The table lists shear modulus, longitudinal speed of sound, product of resistivity and mean free path and Drude plasma energy for 11 crystals of three elements. I calculated every value with PBEsol, running VASP 6.6.1.

| crystal | shear modulus (GPa) | longitudinal speed of sound (km/s) | resistivity × mean free path (×10⁻¹⁶ Ω m²) | Drude plasma energy (eV) |
|---|---|---|---|---|
| InCu4Ag (F-43m) | 42.83 | 4.44 | 9.1 | 7.017 |
| Co2CuAg (P-6m2) | 65.09 | 5.16 | 7.1 | 6.341 |
| ZrVB2 (P4/mmm) | 112.57 | 7.74 | 9.4 | 5.825 |
| Al3Ni2Ru (P4/mmm) | 100.29 | 6.87 | 11.2 | 5.247 |
| Ti3C2N (I4/mmm) | 206.90 | 10.34 | 11.5 | 5.239 |
| ZrNbC2 (P-3m1) | 138.98 | 7.89 | 12.4 | 4.728 |
| Al3FeNi2 (P-3m1) | 57.66 | 6.50 | 10.6 | 4.525 |
| Ta2WN3 (P-6) | 141.08 | 5.97 | 12.7 | 4.418 |
| Al3CoIr2 (P-3m1) | 104.76 | 5.69 | 19.1 | 4.279 |
| Sc3AlCu2 (P4/mmm) | 45.74 | 5.75 | 13.8 | 3.776 |
| TiWN (I4_1md) | 130.92 | 6.20 | 13.0 | 3.582 |

There is a tendency for a higher shear modulus to come with a higher longitudinal speed of sound. Ta2WN3 and ZrVB2 go the other way. The shear modulus is 141.08 GPa for Ta2WN3 and 112.57 GPa for ZrVB2, so higher for Ta2WN3, but the longitudinal speed of sound of Ta2WN3 is lower, 5.97 km/s against 7.74 km/s. On average, the longitudinal speed of sound is 5.12 km/s for the 3 crystals that contain copper and 7.15 km/s for the others. In terms of longitudinal speed of sound, the range runs from 4.44 km/s for InCu4Ag up to 10.34 km/s for Ti3C2N.